This section reports the basal-plane product of resistivity and mean free path, volume per atom and Fermi velocity of 14 crystals of space group P4/mmm. The values were computed at the r2SCAN level using the unnamed plane-wave code.

```
crystal,basal-plane product of resistivity and mean free path (×10⁻¹⁶ Ω m²),volume per atom (Å³),mean Fermi velocity (×10⁵ m/s)
La2CuPd,10.87,24.5,4.4
In2Pd,11.28,21.3,10.3
HfTiSi2,41.92,17.9,3.6
TaAu3,7.73,17.4,6.8
Nb3W,4.96,17.4,5.6
NbRuMo2,7.47,15.6,3.9
InCu2Au,8.40,15.3,12.0
NbRhIr2,11.18,14.7,6.4
Ga2CuIr,20.57,13.5,4.9
CuPt,6.23,13.5,4.0
InNi2Cu,20.36,12.9,4.4
CoW,7.17,12.9,6.0
CoNiGe2,10.00,12.4,5.9
TiVC2,10.14,9.5,4.6
```

The Fermi velocity ranges from 3.6 ×10⁵ m/s for HfTiSi2 to 12.0 ×10⁵ m/s for InCu2Au. No clear trend connects the Fermi velocity with the basal-plane product of resistivity and mean free path here. Averaged over the 3 crystals that contain indium, the Fermi velocity is 8.9 ×10⁵ m/s. The remaining crystals average 5.1 ×10⁵ m/s.